The density of states near the Fermi level, Fermi velocity and mean nearest-neighbour distance listed here for 10 crystals that contain bismuth are calculated values (PBE+D3(BJ), VASP). The mean atomic mass is not a calculated result but follows from the formula.

```
crystal,DOS within 0.2 eV of the Fermi level (states/eV per atom),mean atomic mass (u),mean Fermi velocity (×10⁵ m/s),mean nearest-neighbour distance (Å)
BiTe (zinc blende),0.8,168.29,6.167,3.086
BiSe (rock salt),0.7,143.98,9.801,3.038
BiSe (zinc blende),0.7,143.98,6.268,2.904
TaBiI (P3m1),0.7,172.28,4.062,2.883
BiI2 (I4/mmm),0.6,154.26,5.322,3.359
BiSe (NiAs type),0.5,143.98,8.108,3.052
CuBiSe2 (P3m1),0.4,107.62,4.007,2.516
AuBiSe2 (P3m1),0.3,140.97,4.116,2.714
Al2BiSb (P4mm),0.2,96.18,4.680,2.800
Zn2BiBr (P3m1),0.2,104.91,4.234,2.681
```

On the whole, the mean nearest-neighbour distance is larger for crystals whose Fermi velocity is higher. Not every pair fits. Although the Fermi velocity of BiSe (rock salt) is higher than that of BiI2 (9.801 ×10⁵ m/s, 5.322 ×10⁵ m/s), its mean nearest-neighbour distance, 3.038 Å, is smaller than the 3.359 Å of BiI2.